The following table contains 10 crystals that contain cadmium. For each, the minimum direct gap, effective hole mass, effective electron mass and density were computed with r2SCAN+D3(BJ) in VASP.

| crystal | minimum direct gap (eV) | hole mass (mₑ) | electron mass (mₑ) | density (g/cm³) |
|---|---|---|---|---|
| Cd3Bi2S2Cl8 (C2/m) | 3.12 | 1.79 | 0.81 | 4.697 |
| Na2CdCl2F2 (P4/mmm) | 4.63 | 1.14 | 0.50 | 2.704 |
| CdI2 (P6_3mc) | 2.79 | 0.74 | 0.47 | 5.609 |
| Cd2SO4 (P2/c) | 2.90 | 0.55 | 0.37 | 4.726 |
| CdCl2 (P-4m2) | 3.44 | 1.03 | 0.37 | 3.658 |
| CdSnO2 (P4mm) | 1.23 | 0.73 | 0.34 | 6.543 |
| CdAl2O4 (spinel) | 3.46 | 0.79 | 0.33 | 5.236 |
| ZnCdBr2Cl2 (Cm) | 3.98 | 1.11 | 0.33 | 4.528 |
| MgZn2CdO4 (Amm2) | 1.16 | 0.68 | 0.23 | 5.156 |
| BeCd5Se3S3 (P3m1) | 1.26 | 0.40 | 0.15 | 5.027 |

Of the crystals in the table, CdSnO2 has the highest density at 6.543 g/cm³, and Na2CdCl2F2 the lowest at 2.704 g/cm³. A higher density mostly goes together with a smaller minimum direct gap in this table. One departure from the trend concerns CdAl2O4 and Cd2SO4. With a density of 5.236 g/cm³, CdAl2O4 lies above Cd2SO4 at 4.726 g/cm³, but its minimum direct gap, 3.46 eV, is larger than that of Cd2SO4, 2.90 eV.